## Worked example on crystals of space group I-4m2: shear modulus and bulk modulus

In the table, 9 crystals of space group I-4m2 appear with their shear modulus and bulk modulus. Each value was calculated with PET-MAD-S 1.6+D3(BJ) in UPET.

```
crystal      shear modulus (GPa)  bulk modulus (GPa)
Au2BrCl                      2.5                19.9
Ga3In2Sb5                   24.4                46.9
Y2ScInN4                   116.7               178.5
AlGa3In4Sb8                 23.5                46.5
AlGa2As3                    40.6                67.4
Al2InBi3                    22.4                43.9
AlGa2Sb3                    27.3                51.7
Ga8P5N3                     62.6               110.6
Lu2ScInN4                  139.3               181.9
```

Sorting the crystals by shear modulus gave exactly the same order as sorting them by bulk modulus, with no exception.